Computed maximum atomic spin moment and gap between filled and empty levels of point defects in crystals that contain silicon

This table holds calculated maximum atomic spin moment and gap between filled and empty levels for 10 point defects in crystals that contain silicon. The calculations used r2SCAN+rVV10 and were run in VASP. The crystal structures used here had been relaxed beforehand with PBEsol.

| crystal | crystal structure | defect | max. spin moment of an atom (μB) | gap between filled and empty levels (eV) |
|---|---|---|---|---|
| Si5GeN8 | I-4 | N vacancy (next to 1 Ge and 2 Si), cell of 27 atoms | 0.18 | 0.804 |
| CaSiO3 | P-1 | Ga-doped, cell of 30 atoms | 0.20 | 0.000 |
| SnSiO4 | C222_1 | 12.5% P | 0.38 | 1.451 |
| Si3N4 | I-43d | C-doped, cell of 28 atoms | 0.38 | 1.644 |
| ZnCdSiO4 | I2_12_12_1 | Cd vacancy, cell of 27 atoms | 0.22 | 0.000 |
| Si3Ge3N8 | P-6 | N vacancy (next to 3 Si), cell of 27 atoms | 0.11 | 0.000 |
| TiSi3O8 | Immm | As-doped, cell of 36 atoms | 0.41 | 0.555 |
| MgZnSiO4 | Imma | Cu-doped, cell of 28 atoms | 0.68 | 0.027 |
| La2Ti2SiO9 | C2/m | Ti vacancy (site 1 of 2), cell of 27 atoms | 0.62 | 0.000 |
| ZrHfSi2O8 | I-4m2 | Si vacancy (site 1 of 2), cell of 35 atoms | 0.76 | 0.077 |

Across the table, the gap between filled and empty levels and the maximum atomic spin moment vary without a clear pattern between them.